Worked example on crystals of space group P4/mmm: maximum zone-centre phonon frequency without LO shift, elastic constant C44, Young's modulus and elastic constant C33

For this exercise, the maximum zone-centre phonon frequency without LO shift, elastic constant C44, Young's modulus and elastic constant C33 of 13 crystals of space group P4/mmm were calculated with PBEsol, using VASP, and collected in the table below.

| crystal | max. phonon at Γ, no LO shift (cm⁻¹) | C44 (GPa) | Young's modulus (GPa) | C33 (GPa) |
|---|---|---|---|---|
| AgIr3 | 213.2 | 131.4 | 353.92 | 360.65 |
| TiAlC2 | 599.2 | 85.7 | 293.91 | 387.12 |
| NaTi2BiO6 | 767.6 | 80.9 | 231.37 | 329.78 |
| TaNbW2 | 242.9 | 73.1 | 228.06 | 402.89 |
| FeNiSi4 | 401.7 | 92.0 | 176.20 | 240.01 |
| Sc3AlCu2 | 290.6 | 65.9 | 117.52 | 122.54 |
| ZnGaNi2 | 234.2 | 111.6 | 110.31 | 176.04 |
| Zr2NiAg | 179.3 | 57.6 | 88.92 | 173.37 |
| InAg2Au | 153.7 | 35.6 | 72.14 | 135.45 |
| NaLiBr2 | 190.1 | 12.4 | 36.53 | 49.73 |
| InTlI2 | 82.7 | 8.3 | 24.89 | 38.75 |
| Rb2PdBr4 | 254.7 | 6.9 | 16.32 | 18.91 |
| Na4SrSe2I2 | 256.1 | 5.2 | 14.52 | 23.82 |

- When the crystals were compared by Young's modulus and by elastic constant C44, a higher Young's modulus was mostly matched by a higher elastic constant C44.
- One exception was NaTi2BiO6. Its Young's modulus of 231.37 GPa was higher than the 110.31 GPa of ZnGaNi2, but its elastic constant C44 of 80.9 GPa was lower than the 111.6 GPa of ZnGaNi2.
- The elastic constant C44 was highest for AgIr3 and lowest for Na4SrSe2I2, with values of 131.4 GPa and 5.2 GPa.